Computed density, formation energy, band gap and volume per atom for a set of crystals of space group R3

Calculations with revPBE in SIESTA give the density, formation energy, band gap and volume per atom of the 7 crystals of space group R3 listed below.

```
crystal,density (g/cm³),formation energy (eV/atom),band gap (eV),volume per atom (Å³)
Co3IrSi4,8.460,-0.5461,0.000,11.81
Li2NbBiO6,5.708,-1.7253,0.903,11.98
Ga3InO6,6.244,-1.5614,1.589,11.17
LuGa3O6,7.038,-2.0429,2.341,11.33
Li2NbVO6,3.924,-2.3694,2.578,10.74
AlGa3O6,5.519,-1.9325,2.760,9.99
Li2TaNbO6,5.700,-2.5751,3.408,11.18
```

There is a tendency for the density to be lower in crystals whose band gap is larger. LuGa3O6 and Li2NbBiO6 go against the tendency. With 2.341 eV against 0.903 eV, the band gap of LuGa3O6 is larger, while its density, 7.038 g/cm³, is higher than that of Li2NbBiO6, 5.708 g/cm³. revPBE usually underestimates band gaps compared with measurement.